# Values of bulk modulus, Young's modulus and volume per atom for crystals of two elements

Calculations with PET-OMat-S in UPET yield the bulk modulus, Young's modulus and volume per atom of the 11 crystals of two elements in the table.

| crystal | bulk modulus (GPa) | Young's modulus (GPa) | volume per atom (Å³) |
|---|---|---|---|
| Co5Pt (P2/m) | 169.3 | 240 | 11.8 |
| AlRh (CsCl type) | 189.5 | 239 | 13.5 |
| CoPt (P4/nmm) | 208.0 | 238 | 13.4 |
| Cu5Pt2 (R-3m) | 169.6 | 171 | 13.2 |
| Zr3N2 (R3m) | 164.6 | 155 | 14.7 |
| NiCu7 (C2/m) | 151.7 | 148 | 11.6 |
| AgMo3 (P4/mmm) | 159.8 | 147 | 16.5 |
| AlCu3 (Cu3Au type) | 120.2 | 123 | 12.4 |
| SiSn (P6_3mc) | 51.9 | 86 | 28.0 |
| InSb (I-4m2) | 50.5 | 61 | 28.3 |
| TlSe (I4/mcm) | 20.1 | 20 | 30.4 |

- The Young's modulus and the volume per atom tend to move in opposite directions across the table.
- An exception is AlRh: its Young's modulus is higher than that of NiCu7 (239 GPa against 148 GPa), yet its volume per atom is larger (13.5 Å³ against 11.6 Å³).
- Zr3N2 and AlCu3 form another exception. Although the Young's modulus of Zr3N2 is higher (155 GPa against 123 GPa), its volume per atom is larger (14.7 Å³ against 12.4 Å³).
- The mean volume per atom is 12.4 Å³ for the 3 crystals that contain copper and 19.6 Å³ for all others.